**Table of densities of states near the Fermi level for crystals of space group I4/mmm**

Calculations with r2SCAN+SOC in the unnamed plane-wave code gave the densities of states near the Fermi level of 16 crystals of space group I4/mmm. These values are collected in the table. All structures had first been relaxed with r2SCAN. Mean atomic mass depends only on the formula. It is not a result of the calculations.

<table>
<tr><th>crystal</th><th>mean atomic mass (u)</th><th>DOS within 0.2 eV of the Fermi level (states/eV per atom)</th></tr>
<tr><td>Ti2AlCu</td><td>47</td><td>1.090</td></tr>
<tr><td>V8Au</td><td>67</td><td>0.958</td></tr>
<tr><td>ZrTiGe</td><td>71</td><td>0.648</td></tr>
<tr><td>TiMoGe</td><td>72</td><td>0.618</td></tr>
<tr><td>Al3Ru4Mo</td><td>73</td><td>0.353</td></tr>
<tr><td>Ba2IrO4</td><td>76</td><td>0.434</td></tr>
<tr><td>LaPd2As2</td><td>100</td><td>0.305</td></tr>
<tr><td>Nb8Au</td><td>104</td><td>0.833</td></tr>
<tr><td>Cu2Pt</td><td>107</td><td>0.379</td></tr>
<tr><td>In</td><td>115</td><td>0.414</td></tr>
<tr><td>Nb5W2</td><td>119</td><td>0.947</td></tr>
<tr><td>Ru2W</td><td>129</td><td>1.168</td></tr>
<tr><td>La4InTe3</td><td>132</td><td>0.399</td></tr>
<tr><td>NbW8</td><td>174</td><td>0.364</td></tr>
<tr><td>Ta8Au</td><td>183</td><td>0.720</td></tr>
<tr><td>NbPt8</td><td>184</td><td>0.847</td></tr>
</table>

In density of states near the Fermi level, Ru2W leads the table with 1.168 states/eV per atom. LaPd2As2 comes last with 0.305 states/eV per atom. Knowing the mean atomic mass of a crystal in this table says little about its density of states near the Fermi level. Going down a group changes one element in V8Au 0.958 states/eV per atom, Nb8Au 0.833 states/eV per atom, Ta8Au 0.720 states/eV per atom. The density of states near the Fermi level decreases at each step.